**Table of volume per atom and Drude plasma energy for crystals that contain carbon**

Listed below are 9 crystals that contain carbon with their volume per atom and Drude plasma energy, all calculated with PBEsol using VASP.

```
crystal	volume per atom (Å³)	Drude plasma energy (eV)
TiTa2C3 (I4/mmm)	10.66	6.74
NbVC2 (R-3m)	10.01	5.41
NbC (Cmcm)	11.98	5.32
VWC2 (Pmm2)	9.71	4.97
ZrVWC2 (R3m)	12.00	4.16
NbCrC (P3m1)	11.67	4.13
NbVC2 (R3m)	12.42	4.12
Zr2C (CdI2 type)	16.91	3.22
Sc2C (CdI2 type)	17.59	2.75
```

The values of Drude plasma energy span from 6.74 eV for TiTa2C3 down to 2.75 eV for Sc2C. Most crystals with a higher Drude plasma energy show a smaller volume per atom. An exception appears when TiTa2C3 is compared with VWC2. With a Drude plasma energy of 6.74 eV against 4.97 eV, TiTa2C3 has the higher Drude plasma energy, while its volume per atom (10.66 Å³) is larger than that of VWC2 (9.71 Å³).